# Calculated change in volume per atom and distance to the site's neighbours of point defects in crystals that contain iron

In the following table I have gathered the change in volume per atom and distance to the site's neighbours of 8 point defects in crystals that contain iron, which were obtained from PBEsol calculations carried out in VASP.

```
crystal     crystal structure                      defect  change in volume (%)  mean distance to neighbours (Å)
GeFe2O4                spinel  Bi-doped, cell of 28 atoms                  5.87                           2.1799
FeAs2                    Pnnm  Si-doped, cell of 24 atoms                 -0.42                           2.3694
Fe5Co4Ni               P4/mmm                      10% Cu                 -0.30                           2.4466
La2FeCoSi2              P-4m2  Au-doped, cell of 24 atoms                  1.59                           2.4935
TiFe2Sn               Heusler                    12.5% Al                 -1.26                           2.5127
BaAl9Fe2               P6/mmm                    16.7% Cu                  0.55                           2.5165
FeSi                    P2_13                      25% Co                  0.21                           2.5224
Li2Fe2AsP                P4mm                    6.25% Mg                  0.41                           2.7495
```

Of all the crystals in the table, Li2Fe2AsP with 6.25% Mg has the largest distance to the site's neighbours at 2.7495 Å, while Bi-doped GeFe2O4 has the smallest distance to the site's neighbours at 2.1799 Å. In this table, the distance to the site's neighbours and the change in volume per atom do not seem to be related in any clear way.